### Computed elastic constant C33 and linear thermal expansion coefficient at 300 K for crystals that contain sodium

The following 11 crystals that contain sodium are shown with elastic constant C33 and linear thermal expansion coefficient at 300 K. The calculations used PBEsol and were run in Quantum ESPRESSO 7.5.

\begin{tabular}{lrrr}
\hline
crystal & structure & C33 (GPa) & linear thermal expansion at 300 K (×10⁻⁶/K) \\
\hline
NaNbO2 & P6\_3/mmc & 298.97 & 9.46 \\
NaInO2 & R-3m & 146.81 & 14.04 \\
NaYO2 & R-3m & 122.04 & 14.58 \\
NaZnP & P4/nmm & 81.34 & 20.43 \\
BaNaP & P-62m & 75.34 & 18.32 \\
NaZnAs & P4/nmm & 68.56 & 22.27 \\
NaLiS & P4/nmm & 65.77 & 27.51 \\
Na3P & P6\_3/mmc & 61.99 & 31.12 \\
NaLiSe & P4/nmm & 55.36 & 28.93 \\
NaMgSb & P4/nmm & 53.57 & 23.66 \\
BaNa2 & P6\_3/mmc & 18.03 & 36.36 \\
\hline
\end{tabular}

NaNbO2 has the highest elastic constant C33 in the table, 298.97 GPa. BaNa2 has the lowest elastic constant C33, 18.03 GPa. The elastic constant C33 and the linear thermal expansion coefficient at 300 K tend to run opposite. A higher elastic constant C33 usually comes with a smaller linear thermal expansion coefficient at 300 K.

Na3P and NaMgSb go against this. The elastic constant C33 of Na3P is higher, 61.99 GPa against 53.57 GPa. Yet its linear thermal expansion coefficient at 300 K is larger, 31.12 ×10⁻⁶/K against 23.66 ×10⁻⁶/K. The 3 crystals that contain oxygen have a mean elastic constant C33 of 189.27 GPa. The rest average 60.00 GPa.